# Table of maximum gap near the Fermi level and distance to the site's neighbours for point defects in crystals that contain gallium

Here we collect 7 point defects in crystals that contain gallium and list their maximum gap near the Fermi level and distance to the site's neighbours. All values were calculated with PBEsol, using the unnamed code.

```
crystal   crystal structure                             defect  max. gap near the Fermi level (eV)  mean distance to neighbours (Å)
GaInTe2                   –  Ge-doped, sheet, cell of 36 atoms                               0.712                             2.74
GaN                wurtzite                           2.78% Re                               1.920                             2.00
Ga2O3                  R-3c                            4.17% N                               1.558                             2.02
LaGaSe2O             Pca2_1         Zn-doped, cell of 40 atoms                               1.421                             2.44
Ga2Se3                   Cc         Cl-doped, cell of 50 atoms                               0.999                             2.53
GaAlP2                I-42d         Zn-doped, cell of 32 atoms                               1.395                             2.35
GaCuS2                I-42d         Hg-doped, cell of 32 atoms                               0.529                             2.54
```

The distance to the site's neighbours runs from 2.00 Å for GaN with 2.78% Re up to 2.74 Å for Ge-doped GaInTe2. Compare maximum gap near the Fermi level and distance to the site's neighbours and you find that the larger the maximum gap near the Fermi level, the smaller the distance to the site's neighbours, in most but not all cases. The tendency does not hold everywhere. Take Ge-doped GaInTe2 and Hg-doped GaCuS2: Ge-doped GaInTe2 has the larger maximum gap near the Fermi level, 0.712 eV against 0.529 eV, but its distance to the site's neighbours of 2.74 Å is larger than the 2.54 Å of Hg-doped GaCuS2.